Listed below are 10 crystals that contain nitrogen with their shear modulus and formation energy. All values were calculated with PET-MAD-S 1.6, using UPET 0.3.1.

```
crystal            shear modulus (GPa)  formation energy (eV/atom)
GaIn3As2N2 (Pm)                     39                       −0.15
GaInAsN (Pmc2_1)                    39                       −0.27
Al3Ga2InP2N4 (Cm)                   71                       −0.60
AlGaB2N4 (P1)                      105                       −0.97
HfWN2 (P-6)                        160                       −1.07
HfNb3N4 (R-3m)                      90                       −1.34
HfTi2CN2 (C2/c)                    159                       −1.71
ZrHfN2 (P3m1)                      173                       −1.95
Sc5AlN6 (P2/m)                     164                       −2.05
Sc3HfN4 (Pm-3m)                    181                       −2.21
```

Among the crystals, the 3 that contain indium average 50 GPa in shear modulus. The others average 147 GPa. As a rule, though with exceptions, a crystal with a higher formation energy here has a lower shear modulus. One exception: AlGaB2N4 has a higher formation energy than HfNb3N4, −0.97 eV/atom against −1.34 eV/atom, but a higher shear modulus, 105 GPa against 90 GPa.